Unnamed-code calculations with r2SCAN supplied the degree of spin polarisation near the Fermi level, density of states near the Fermi level and maximum atomic spin moment of the 13 crystals that contain cobalt tabulated below. The column of mean atomic masses is taken from the formulas and not from the calculations.

| crystal | structure | mean atomic mass (u) | degree of spin polarisation (%) | DOS within 0.2 eV of the Fermi level (states/eV per atom) | max. spin moment of an atom (μB) |
|---|---|---|---|---|---|
| MnCo5Ni2 | I4/mmm | 58.37 | 51 | 0.561 | 3.47 |
| Fe4Co3Ni | I4/mmm | 57.36 | 67 | 0.814 | 3.11 |
| Fe4CoNi3 | R3m | 57.30 | 69 | 0.864 | 2.91 |
| CoRu | P3m1 | 80.00 | 12 | 0.973 | 1.91 |
| CoW7 | C2/m | 168.23 | 5 | 0.463 | 1.90 |
| Co3Cu5 | P-6m2 | 61.82 | 50 | 0.572 | 1.87 |
| Al2Co3Cu3 | R-3m | 52.68 | 50 | 0.640 | 1.76 |
| Co2ReSi | Heusler | 83.04 | 47 | 0.392 | 1.68 |
| HfCo2 | cubic Laves | 98.79 | 1 | 0.485 | 1.34 |
| Co5RhMo2 | Amm2 | 73.68 | 18 | 0.593 | 1.05 |
| CoGe | CsCl type | 65.78 | 32 | 0.250 | 1.00 |
| Zr2CoNi2RuSi4 | C222 | 57.22 | 3 | 0.396 | 0.92 |
| Ga3Co2Ir | P4/mmm | 86.54 | 23 | 0.342 | 0.78 |

The maximum atomic spin moment and the density of states near the Fermi level mostly rise together in this table. CoW7 runs against this tendency: its maximum atomic spin moment of 1.90 μB is larger than that of Co5RhMo2 (1.05 μB), yet its density of states near the Fermi level, 0.463 states/eV per atom, is lower than the 0.593 states/eV per atom of Co5RhMo2. CoRu shows the highest density of states near the Fermi level in the table (0.973 states/eV per atom), while CoGe shows the lowest (0.250 states/eV per atom). CoRu and CoW7 have nearly the same maximum atomic spin moment, 1.91 μB and 1.90 μB, but clearly different densities of states near the Fermi level, 0.973 states/eV per atom and 0.463 states/eV per atom.